The following entries cover 10 crystals that contain cadmium. Their density and mean nearest-neighbour distance are calculated values, obtained with SevenNet-0 in SevenNet. Mean atomic masses are derived from the formulae, not from the calculations.

| crystal | structure | density (g/cm³) | mean nearest-neighbour distance (Å) | mean atomic mass (u) |
|---|---|---|---|---|
| CdSnTeSe | Cm | 6.245 | 2.8620 | 109 |
| Cd4Se3S | Pm | 5.144 | 2.6319 | 90 |
| Cd5TeS4 | R3m | 4.845 | 2.5963 | 82 |
| CdSnP2 | I-42d | 4.629 | 2.5596 | 73 |
| GaCdAsS | R3m | 4.829 | 2.4514 | 72 |
| AlGa3Cd4As4S4 | R3m | 4.676 | 2.4388 | 70 |
| ZnCd4O5 | R-3m | 7.635 | 2.3303 | 60 |
| ZrHfCd2O6 | Fm-3m | 6.983 | 2.2240 | 59 |
| Zn5Cd2GeO8 | P3m1 | 5.608 | 2.0514 | 47 |
| Mg2ZnCdO4 | P3m1 | 4.496 | 2.0171 | 36 |

In this table the largest mean nearest-neighbour distance belongs to CdSnTeSe (2.8620 Å) and the smallest to Mg2ZnCdO4 (2.0171 Å). Without exception, sorting the table by mean nearest-neighbour distance gives the same order as sorting it by mean atomic mass.

These calculations say nothing about whether each crystal can be prepared, and some of them exist only on paper.